For each of 8 crystals with the rutile structure, the lattice parameter c and minimum optical phonon frequency were calculated with r2SCAN, using VASP 6.6.1, and are entered in the table.

```
crystal   c (Å)  min. optical phonon at Γ (cm⁻¹)
IrSe2    3.9015                            −93.7
IrO2     3.1783                            173.0
TiS2     3.4284                             49.9
SiSe2    3.5049                           −194.6
RuSn2    3.3099                             47.3
RuSe2    3.8364                            −46.5
ZrO2     3.2598                            120.3
IrS2     3.6951                            −91.4
```

Range of minimum optical phonon frequency: from −194.6 cm⁻¹ for SiSe2 up to 173.0 cm⁻¹ for IrO2. There is a general tendency here for a larger lattice parameter c to go with a lower minimum optical phonon frequency. Against the trend, RuSe2 has a minimum optical phonon frequency of −46.5 cm⁻¹, higher than the −194.6 cm⁻¹ of SiSe2, even though its lattice parameter c of 3.8364 Å is larger than the 3.5049 Å of SiSe2. In the series IrO2 173.0 cm⁻¹, IrS2 −91.4 cm⁻¹, IrSe2 −93.7 cm⁻¹, where a single element is exchanged down its group, each step reduces the minimum optical phonon frequency.

Any negative frequency in the table above is an imaginary mode, so the structure is not stable as it stands.